Computed Debye temperature and elastic constant C12 for a set of crystals of space group R-3m

Calculated values of Debye temperature and elastic constant C12 are given for 9 crystals of space group R-3m. All calculations were carried out in UPET at the PET-OMat-S level.

| crystal | elastic Debye temperature (K) | C12 (GPa) |
|---|---|---|
| ZrVN2 | 650.52 | 141.24 |
| Hf3Si3N8 | 613.29 | 141.17 |
| FeCo2Ni | 376.99 | 114.29 |
| CuPdO2 | 346.26 | 111.93 |
| NiAg | 313.54 | 99.54 |
| Li3Ni3RuO8 | 474.21 | 63.36 |
| CdSnS2 | 240.12 | 47.23 |
| ScTlSe2 | 215.69 | 22.62 |
| Ge3SnTe4 | 224.15 | 16.77 |

In general, a higher elastic constant C12 goes with a higher Debye temperature in this table, although the relation does not hold for every pair. An exception to this tendency is CuPdO2: its elastic constant C12 is higher than that of Li3Ni3RuO8 (111.93 GPa against 63.36 GPa), yet its Debye temperature is lower (346.26 K against 474.21 K).